Calculated band gap, density, mean nearest-neighbour distance and formation energy of crystals of space group R3m that contain arsenic

This table contains band gap, density, mean nearest-neighbour distance and formation energy of 11 crystals of space group R3m that contain arsenic. The values come from r2SCAN+D3(BJ) calculations run in VASP.

| crystal | band gap (eV) | density (g/cm³) | mean nearest-neighbour distance (Å) | formation energy (eV/atom) |
|---|---|---|---|---|
| SbAsTe2Se | 0.532 | 6.18 | 2.884 | -0.1130 |
| GePbAs2 | 0.000 | 5.90 | 2.504 | 0.0703 |
| Bi7As | 0.000 | 9.33 | 2.933 | 0.0227 |
| Bi3As5 | 0.000 | 7.78 | 2.652 | -0.0066 |
| Al4Sb3As3P4 | 0.000 | 4.12 | 2.449 | -0.2108 |
| Al4In3As3P4 | 1.244 | 4.07 | 2.441 | -0.4975 |
| SnPbAs2 | 0.531 | 5.87 | 2.647 | -0.0092 |
| Ga5As2P3 | 1.485 | 4.69 | 2.371 | -0.4797 |
| SiPbAs2 | 0.192 | 5.54 | 2.442 | 0.0523 |
| Sc4SbAs3Te4Se8 | 0.483 | 5.45 | 2.723 | -0.8488 |
| In5As2P3 | 0.582 | 5.13 | 2.566 | -0.3568 |

Replacing one element by the next member of its group does not shift the band gap consistently: SiPbAs2 0.192 eV, GePbAs2 0.000 eV, SnPbAs2 0.531 eV. Crystals with a higher formation energy tend to have a smaller band gap.

In5As2P3 and Sc4SbAs3Te4Se8 do not follow this tendency. In5As2P3 has the higher formation energy (-0.3568 eV/atom against -0.8488 eV/atom), but its band gap is larger (0.582 eV against 0.483 eV). A second exception is SiPbAs2 against Al4Sb3As3P4: the formation energy of SiPbAs2 is higher (0.0523 eV/atom against -0.2108 eV/atom), yet its band gap is larger (0.192 eV against 0.000 eV). Mean band gap: 0.828 eV for the 4 crystals that contain phosphorus, 0.248 eV for the remaining ones.

Some of these crystals exist only on paper, and calculations of this kind cannot show whether all of them can be made.